Data brief on bromine-doped crystals: substitution energy, distance to the site's neighbours and maximum gap near the Fermi level

I ran PBE+D3(BJ) calculations in GPAW 26.7.0 on 10 bromine-doped crystals, and the table below collects their substitution energy, distance to the site's neighbours and maximum gap near the Fermi level.

```
crystal    crystal structure                                                              defect  substitution energy (eV)  mean distance to neighbours (Å)  max. gap near the Fermi level (eV)
Zr2HfSeS5               P3m1                                          Br-doped, cell of 36 atoms                      −0.5                             2.78                               0.522
ZrHfSe2S2                 Pm                                          Br-doped, cell of 24 atoms                      −0.4                             2.80                               0.604
ZrS2               CdI2 type                                          Br-doped, cell of 27 atoms                       0.0                             2.80                               0.812
HfS2               CdI2 type  Br-doped, −3% biaxial strain in the (0001) plane, cell of 27 atoms                       0.2                             2.74                               0.655
Mo2TeSe2S               P3m1                                          Br-doped, cell of 24 atoms                       0.7                             2.60                               0.444
MoTeSe                 P-6m2                                          Br-doped, cell of 24 atoms                       1.0                             2.64                               0.361
WMoSe3S                 P3m1                                          Br-doped, cell of 24 atoms                       1.0                             2.61                               0.510
Ga4Se3S                 P3m1                                          Br-doped, cell of 32 atoms                       1.0                             2.70                               0.712
WMoSe2S2               P-6m2                                          Br-doped, cell of 24 atoms                       1.9                             2.65                               0.508
W3MoS8                  Pmm2                                          Br-doped, cell of 24 atoms                       1.9                             2.63                               0.565
```

For maximum gap near the Fermi level, the range runs from 0.361 eV for Br-doped MoTeSe up to 0.812 eV for Br-doped ZrS2. As a rule, the maximum gap near the Fermi level is larger where the distance to the site's neighbours is larger, with some exceptions.

Compare Br-doped Zr2HfSeS5 with Br-doped Ga4Se3S: Br-doped Zr2HfSeS5 has the larger distance to the site's neighbours (2.78 Å versus 2.70 Å), but a maximum gap near the Fermi level (0.522 eV) that is smaller than that of Br-doped Ga4Se3S (0.712 eV). The tendency also fails for Br-doped MoTeSe and Br-doped WMoSe3S. I get 2.64 Å and 2.61 Å for the distance to the site's neighbours, so Br-doped MoTeSe has the larger distance to the site's neighbours, but I get 0.361 eV and 0.510 eV for the maximum gap near the Fermi level, so its maximum gap near the Fermi level is smaller. For the 5 entries that contain molybdenum, the mean maximum gap near the Fermi level comes to 0.478 eV. For the others it is 0.661 eV. Neutral defects only. The energies assume atoms are exchanged with the pure elements.